VASP calculations with r2SCAN gave the mean nearest-neighbour distance, ionisation energy and surface energy of the 9 films that contain caesium in the table.

| crystal | crystal structure | film | mean nearest-neighbour distance (Å) | ionisation energy (eV) | surface energy (J/m²) |
|---|---|---|---|---|---|
| CsClO4(001) | F-43m | 8.1 Å | 1.753 | 7.47 | 0.071 |
| CsCaBr3(10-10) | P6_3/mmc | 20.0 Å | 3.069 | 6.38 | 0.083 |
| CsI3(001) | Pnma | 5.2 Å | 3.162 | 6.27 | 0.090 |
| CsAuBr3(100) | I4/mmm | 11.5 Å | 2.732 | 6.45 | 0.140 |
| Cs2PtF6(110) | Fm-3m | 6.3 Å | 2.199 | 6.90 | 0.165 |
| Cs2PtC2(11-20) | P-3m1 | 5.8 Å | 2.145 | 1.03 | 0.207 |
| CsAuO(100) | Cmcm | 5.8 Å | 2.284 | 2.73 | 0.220 |
| CsYHgSe3(110) | Cmcm | 4.1 Å | 2.755 | 5.06 | 0.446 |
| CsLuS2(11-20) | R-3m | 5.9 Å | 2.830 | 4.00 | 0.661 |

No crystal in the table exceeds CsI3(001) in mean nearest-neighbour distance (3.162 Å), and none falls below CsClO4(001) (1.753 Å). No consistent trend links ionisation energy and mean nearest-neighbour distance in these data.